### The shear modulus and Debye temperature of crystals that contain tin

In the following table, 17 crystals that contain tin are compared by their shear modulus and Debye temperature, each value calculated with PBEsol in the unnamed plane-wave code.

| crystal | structure | shear modulus (GPa) | elastic Debye temperature (K) |
|---|---|---|---|
| K2GeSnSb2 | P3m1 | 15 | 193.05 |
| CuAuPdSn2 | P3m1 | 17 | 159.46 |
| Ba2SnAs2 | Cmc2_1 | 19 | 190.60 |
| Sn4Se5S3 | Cm | 23 | 235.70 |
| Zn3CdSiSnO8 | R3m | 29 | 327.27 |
| SnPb3S4 | Cmmm | 32 | 240.72 |
| SiSn | Imm2 | 35 | 305.38 |
| Cu2AgSn | Amm2 | 36 | 263.02 |
| ThSn3 | Cu3Au type | 37 | 221.82 |
| SiGe3Sn2 | Imm2 | 37 | 299.61 |
| Ge7Sn | Cm | 41 | 314.37 |
| Cu2AuPd6Sn3 | Pmmm | 49 | 275.44 |
| Co2Sn3Pb | Fmm2 | 54 | 287.46 |
| Fe2RuSn | F-43m | 69 | 366.81 |
| Ba2SnPbO6 | P4/mmm | 80 | 429.89 |
| SiGe4Sn3C8 | Fmm2 | 123 | 625.88 |
| Rh7Sn | Fm-3m | 136 | 456.23 |

Where the Debye temperature is higher, the shear modulus is mostly higher too. An exception to the tendency is found in Zn3CdSiSnO8 and Cu2AuPd6Sn3, where the Debye temperature is higher for Zn3CdSiSnO8 (327.27 K versus 275.44 K) while the shear modulus of Zn3CdSiSnO8 is lower (29 GPa versus 49 GPa). Among these crystals, the highest shear modulus belongs to Rh7Sn (136 GPa) and the lowest shear modulus to K2GeSnSb2 (15 GPa).